# Maximum atomic spin moment and volume per atom for crystals that contain chromium

The table gives maximum atomic spin moment and volume per atom for 11 crystals that contain chromium, calculated with PBEsol in Quantum ESPRESSO.

| crystal | structure | max. spin moment of an atom (μB) | volume per atom (Å³) |
|---|---|---|---|
| YCrO4 | I4_1/a | 0.75 | 11.54 |
| SrCrO3 | cubic perovskite | 1.32 | 10.82 |
| CrInAsO6 | P312 | 1.79 | 10.23 |
| Ti3Cr2N5 | C2/m | 1.82 | 8.95 |
| TiVCrN3 | P-3m1 | 1.91 | 8.74 |
| CrFe3 | P4/mmm | 2.48 | 10.93 |
| Cr2Se3 | R-3 | 2.54 | 18.40 |
| Cr2HgS4 | spinel | 2.66 | 18.76 |
| CrCdFeCo | F-43m | 2.74 | 13.63 |
| CrAgF3 | I4/mcm | 2.99 | 12.75 |
| MgCrPBr | Pmm2 | 3.21 | 24.34 |

A larger volume per atom tends to go with a larger maximum atomic spin moment, though not in every case. Not every pair follows the tendency. YCrO4 has a larger volume per atom than TiVCrN3 (11.54 Å³ and 8.74 Å³), but its maximum atomic spin moment is smaller (0.75 μB and 1.91 μB).

These calculations say nothing about whether each crystal can be made. Some have only ever existed on paper.